# Calculated maximum shift of a host atom, outward shift of the neighbours and defect formation energy for point defects in crystals that contain indium

Calculated maximum shift of a host atom, outward shift of the neighbours and defect formation energy are given for 9 point defects in crystals that contain indium. The calculations were done with PBE in GPAW 26.7.0.

```
crystal     crystal structure                                                             defect  max. shift of a host atom (Å)  mean outward shift of neighbours (Å)  defect formation energy (eV)
Zr2Al3In3               P-4m2  Al-on-In antisite (next to 4 Al, 4 In and 4 Zr), cell of 32 atoms                          0.072                                  −0.1                          −0.4
NaInSO                   Pmm2                                In-on-Na antisite, cell of 32 atoms                          0.077                                   0.0                           1.6
AlGaInAs3                Imm2                                Ga-on-In antisite, cell of 30 atoms                          0.129                                  −0.1                          −0.2
YAl2InN4                P-42m                                 Al-on-Y antisite, cell of 32 atoms                          0.250                                  −0.2                          −0.1
Ga2InAs3                 P3m1                         Ga vacancy (site 1 of 2), cell of 23 atoms                          0.282                                  −0.2                           3.1
AlIn3AsP3                  Pm                         In vacancy (site 1 of 3), cell of 31 atoms                          0.288                                  −0.2                           4.1
In8As7P                    R3                  As-on-In antisite (site 1 of 4), cell of 32 atoms                          0.352                                  −0.1                           0.9
GaInBiAs                  R3m                                       Bi vacancy, cell of 27 atoms                          0.629                                  −0.3                           2.0
Al2In4AsP5                 Pm                         Al vacancy (next to 4 P), cell of 23 atoms                          0.975                                   0.4                           3.8
```

When the crystals are compared, a higher defect formation energy is usually matched by a larger maximum shift of a host atom. One exception is the In-on-Na antisite in NaInSO compared with the Al-on-Y antisite in YAl2InN4: the In-on-Na antisite in NaInSO has the higher defect formation energy of the two (1.6 eV against −0.1 eV), yet its maximum shift of a host atom is smaller (0.077 Å against 0.250 Å). A mean defect formation energy of 2.9 eV is obtained for the 3 crystals that contain phosphorus. The remaining crystals give 1.0 eV. The defects carry no charge. Energies are stated for exchange of atoms with the pure elements.